# Crystals of three elements: formation energy and mean nearest-neighbour distance

Calculated values of formation energy and mean nearest-neighbour distance follow for 8 crystals of three elements. Method: r2SCAN. Program: VASP.

```
crystal   structure  formation energy (eV/atom)  mean nearest-neighbour distance (Å)
Si3GeO8        P321                      -2.712                                1.618
Mg5CdO6       P-6m2                      -2.609                                2.056
Ta2MoN3       P-6m2                      -1.010                                2.210
TiPtSi2        Pmma                      -0.591                                2.526
WMo2N3           Cm                      -0.436                                2.166
ZnSnAs2        Amm2                      -0.215                                2.504
TiTa2Co9        R3m                      -0.076                                2.456
Mg2GaTl       F-43m                       0.108                                3.079
```

The mean nearest-neighbour distance of Mg2GaTl is the largest in the set (3.079 Å). The mean nearest-neighbour distance of Si3GeO8 is the smallest (1.618 Å). In most cases, a larger mean nearest-neighbour distance goes with a higher formation energy. The trend fails for TiPtSi2 and TiTa2Co9. Of the two, TiPtSi2 has the larger mean nearest-neighbour distance, at 2.526 Å against 2.456 Å. Yet its formation energy of -0.591 eV/atom is lower than the -0.076 eV/atom of TiTa2Co9.